## Crystals that contain copper: shear modulus and density

Each row is one of 12 crystals that contain copper, with its calculated shear modulus and density. The method was MACE-MPA-0, and the program was MACE.

\begin{tabular}{lrrr}
\hline
crystal & structure & shear modulus (GPa) & density (g/cm³) \\
\hline
CeZnCu & Imm2 & 23.81 & 7.53 \\
TiCu2W & P4/mmm & 56.87 & 10.43 \\
Al8CuAg3 & C222 & 20.22 & 4.86 \\
AlGaCu2Te2Se2 & C2 & 22.73 & 5.22 \\
NiCu2Ir & Pmm2 & 65.79 & 12.61 \\
YCoCu & Imma & 33.40 & 7.37 \\
TaCu & C2/m & 38.48 & 13.24 \\
Sr3Fe2CuO6 & P4/mmm & 53.67 & 5.20 \\
Cu6PdRhN2 & P4/mmm & 56.61 & 8.87 \\
Co3NiCu4 & C2 & 73.49 & 8.88 \\
Nb3Co2Cu & P4/mmm & 44.91 & 8.74 \\
Ni4CuAgTe8 & F-43m & 15.76 & 7.13 \\
\hline
\end{tabular}

The highest shear modulus belongs to Co3NiCu4 (73.49 GPa), and the lowest shear modulus to Ni4CuAgTe8 (15.76 GPa). Crystals with a higher density tend to have a higher shear modulus.

CeZnCu and Sr3Fe2CuO6 go against this. CeZnCu has the higher density (7.53 g/cm³ against 5.20 g/cm³) but the lower shear modulus (23.81 GPa against 53.67 GPa). Here too the tendency fails. The density of TaCu (13.24 g/cm³) is higher than that of Cu6PdRhN2 (8.87 g/cm³), but the shear modulus of TaCu (38.48 GPa) is lower than that of Cu6PdRhN2 (56.61 GPa). AlGaCu2Te2Se2 and Sr3Fe2CuO6 match in density (5.22 g/cm³, 5.20 g/cm³) but not in shear modulus (22.73 GPa, 53.67 GPa).